Density and elastic constant C44 for a set of crystals that contain cadmium

Listed below are 17 crystals that contain cadmium with their density and elastic constant C44. These are calculated values, obtained with PET-MAD-S 1.6 in UPET 0.3.1.

| crystal | density (g/cm³) | C44 (GPa) |
|---|---|---|
| Cd2SbI (P4/mmm) | 6.8 | 23.0 |
| MgCd4Se5 (I-4m2) | 5.1 | 23.3 |
| Cd3HgTe3Se (R3m) | 6.2 | 10.4 |
| La2MgCdAg4 (P4/mmm) | 7.5 | 2.2 |
| MgZn2Cd3S6 (P3m1) | 4.1 | 16.8 |
| Cd3Hg2SeS4 (R3m) | 6.0 | 11.9 |
| CdHgTeS (R3m) | 6.5 | 13.6 |
| CdSnTeS (P4/mmm) | 6.1 | 21.0 |
| Cd4TeSeS2 (P3m1) | 5.3 | 13.4 |
| BaCd2P2 (P-3m1) | 5.5 | 27.4 |
| Cd5TeS4 (R3m) | 5.0 | 13.5 |
| ZnCdSn2As4 (I-4) | 5.5 | 37.1 |
| MgZnCd2S4 (P3m1) | 4.0 | 16.6 |
| CdSe (wurtzite) | 5.5 | 13.8 |
| Hf3CdN4 (Pm-3m) | 12.3 | 119.9 |
| ZnCdCl4 (I-4) | 3.1 | 7.5 |
| YCdPd (half-Heusler) | 7.0 | 5.5 |

As far as this table shows, the density gives no clear indication of the elastic constant C44. The elastic constant C44 ranges from 2.2 GPa for La2MgCdAg4 to 119.9 GPa for Hf3CdN4.